Calculated defect formation energy and maximum shift of a host atom of point defects in crystals that contain aluminium

Using the unnamed code, the defect formation energy and maximum shift of a host atom were calculated at the r2SCAN level for 8 point defects in crystals that contain aluminium, and the values are summarised in the following table.

```
crystal	crystal structure	defect	defect formation energy (eV)	max. shift of a host atom (Å)
AlIn2AsP2	Cm	O interstitial, cell of 37 atoms	-2.31	0.47
AlGaInSb3	Cm	Ga-on-In antisite, cell of 36 atoms	0.08	0.14
AlInIr6	P4/mmm	Al-on-Ir antisite (next to 4 Al and 8 Ir), cell of 32 atoms	-1.45	0.09
TaNb3Al12	P2/m	Nb-on-Al antisite (site 6 of 6), cell of 32 atoms	1.32	0.07
Li3AlGa2O6	Cm	O vacancy (site 3 of 4), cell of 35 atoms	5.47	0.19
TiNbAl12W2	Pmmm	Ti-on-Al antisite (site 4 of 6), cell of 32 atoms	0.50	0.08
Sc2AlGaN4	I-4	Al vacancy, cell of 31 atoms	10.03	0.48
AlIn6Sb7	R3	Al-on-In antisite (site 2 of 2), cell of 42 atoms	0.00	0.14
```

Values of the maximum shift of a host atom range from 0.07 Å for the Nb-on-Al antisite in TaNb3Al12 to 0.48 Å for the Al vacancy in Sc2AlGaN4. The data show no consistent trend linking the maximum shift of a host atom to the defect formation energy.